### Films with (110) faces and their calculated surface energy, mean nearest-neighbour distance and work function

Table 1 gives calculated values of surface energy, mean nearest-neighbour distance and work function for 6 films with (110) faces. The calculations used r2SCAN and were run in GPAW 26.7.0.

| crystal | crystal structure | film | surface energy (J/m²) | mean nearest-neighbour distance (Å) | work function (eV) |
|---|---|---|---|---|---|
| NiRu(110) | P4/mmm | 9.0 Å | 2.79 | 2.51 | 4.870 |
| Si2GeC(110) | I-42d | 7.0 Å | 1.63 | 1.98 | 4.717 |
| ZnRu2Ge(110) | P4/mmm | 4.2 Å | 1.86 | 2.58 | 4.720 |
| Li(110) | bcc | 14.6 Å | 0.50 | 2.95 | 3.201 |
| Ta(110) | bcc | 7.0 Å | 2.55 | 2.80 | 4.854 |
| RuGe(110) | CsCl type | 17.0 Å | 1.35 | 2.56 | 4.810 |

Of the crystals listed, NiRu(110) has the highest surface energy, at 2.79 J/m². The lowest surface energy belongs to Li(110), at 0.50 J/m². Crystals with a larger work function tend to have a higher surface energy.

A counterexample is found in RuGe(110) and Si2GeC(110). With 4.810 eV against 4.717 eV, RuGe(110) has the larger work function. With 1.35 J/m² against 1.63 J/m², its surface energy is still lower than that of Si2GeC(110). Ta(110) and RuGe(110) have nearly the same work function, 4.854 eV and 4.810 eV. Their surface energies differ clearly, at 2.55 J/m² and 1.35 J/m².